### Mean nearest-neighbour distance, minimum optical phonon frequency and maximum zone-centre phonon frequency without LO shift in crystals of four elements from calculations

This table lists the mean nearest-neighbour distance, minimum optical phonon frequency and maximum zone-centre phonon frequency without LO shift of 9 crystals of four elements. The values were calculated with PET-OMat-S in UPET.

| crystal | structure | mean nearest-neighbour distance (Å) | min. optical phonon at Γ (cm⁻¹) | max. phonon at Γ, no LO shift (cm⁻¹) |
|---|---|---|---|---|
| Li2TaSbO6 | R3 | 1.9840 | 151.4 | 830.5 |
| Y2Sc2AlN5 | Cm | 2.1566 | -245.4 | 591.0 |
| Mg4CdSnO6 | P-3m1 | 2.1973 | -57.4 | 575.5 |
| NaLi2CuS2 | P-6m2 | 2.5817 | -133.9 | 405.0 |
| NbPdW2Si5 | Cm | 2.6111 | 74.5 | 400.9 |
| ZrTi2NbSi4 | Cmmm | 2.6330 | -69.2 | 383.6 |
| Ni2Pt4SiGe2 | Amm2 | 2.4227 | 52.8 | 378.2 |
| GaIn4Sb3As2 | R3m | 2.7305 | 25.1 | 203.4 |
| In2NiAgAu | P3m1 | 2.7057 | 55.6 | 192.1 |

Among these crystals, the mean nearest-neighbour distance is largest for GaIn4Sb3As2, with 2.7305 Å. It is smallest for Li2TaSbO6, with 1.9840 Å. When the maximum zone-centre phonon frequency without LO shift is higher, the mean nearest-neighbour distance is usually smaller. One exception can be seen when NbPdW2Si5 is compared with Ni2Pt4SiGe2. NbPdW2Si5 has the higher maximum zone-centre phonon frequency without LO shift, 400.9 cm⁻¹ against 378.2 cm⁻¹. But its mean nearest-neighbour distance is larger, 2.6111 Å against 2.4227 Å. A negative entry in this table should be read as an imaginary frequency. If a structure has an imaginary frequency, it is not stable in this form.